Values of transverse speed of sound, lattice parameter c, Poisson's ratio and Young's modulus for 11 crystals of the WC type follow. They were calculated with PET-OMAD-S in UPET.

\begin{tabular}{lrrrr}
\hline
crystal & transverse speed of sound (km/s) & c (Å) & Poisson's ratio & Young's modulus (GPa) \\
\hline
MgPt & 1.52 & 4.16 & 0.397 & 74.02 \\
GaP & 2.10 & 3.16 & 0.379 & 59.65 \\
CuPt & 2.12 & 4.28 & 0.342 & 192.41 \\
LiMg & 3.12 & 4.99 & 0.286 & 31.02 \\
IrRu & 3.30 & 4.31 & 0.267 & 493.22 \\
TaP & 3.15 & 3.34 & 0.261 & 284.22 \\
ZrSe & 3.27 & 3.61 & 0.234 & 192.41 \\
YTe & 2.56 & 3.98 & 0.233 & 102.73 \\
HfSe & 2.83 & 3.60 & 0.228 & 223.82 \\
HfS & 3.18 & 3.41 & 0.226 & 259.59 \\
ZrS & 4.00 & 3.43 & 0.225 & 232.29 \\
\hline
\end{tabular}

At 0.397, the Poisson's ratio of MgPt is the highest Poisson's ratio in the table. At 0.225, that of ZrS is the lowest Poisson's ratio. On the whole, the transverse speed of sound is lower where the Poisson's ratio is higher. IrRu is an exception: its Poisson's ratio is higher than that of HfSe (0.267 against 0.228), yet its transverse speed of sound is higher (3.30 km/s against 2.83 km/s). Likewise, LiMg has a higher Poisson's ratio than YTe (0.286 against 0.233), and its transverse speed of sound (3.12 km/s) is nonetheless higher than that of YTe (2.56 km/s). With Poisson's ratio values of 0.228 and 0.225, HfSe and ZrS are close, yet their transverse speed of sound differs clearly: 2.83 km/s against 4.00 km/s.